Reading a table of maximum shift of a host atom and outward shift of the neighbours for point defects in crystals that contain aluminium

We calculated the maximum shift of a host atom and outward shift of the neighbours of 7 point defects in crystals that contain aluminium with SevenNet-0+D3(BJ), running the calculations in SevenNet. The table gathers the results.

| crystal | crystal structure | defect | max. shift of a host atom (Å) | mean outward shift of neighbours (Å) |
|---|---|---|---|---|
| AlHSe2 | Pnma | H vacancy, cell of 31 atoms | 0.127 | -0.04 |
| Al2GaInN4 | P-42m | Ga vacancy, cell of 31 atoms | 0.200 | 0.16 |
| AlInO3 | P6_3/mmc | Al vacancy, cell of 29 atoms | 0.296 | 0.21 |
| AlN | wurtzite | Al vacancy, cell of 35 atoms | 0.308 | 0.14 |
| La2CrAlO6 | R-3 | La-on-Al antisite, cell of 40 atoms | 0.424 | 0.28 |
| Al2AsP | P-4m2 | As vacancy, cell of 63 atoms | 0.473 | -0.47 |
| LiAl5S8 | F-43m | Al vacancy (6-fold site), cell of 27 atoms | 1.018 | 0.13 |

For outward shift of the neighbours and maximum shift of a host atom, this table shows no clear relation. Start by finding the ends of the range. The La-on-Al antisite in La2CrAlO6 has the largest outward shift of the neighbours in the table, 0.28 Å, and the As vacancy in Al2AsP has the smallest outward shift of the neighbours, -0.47 Å.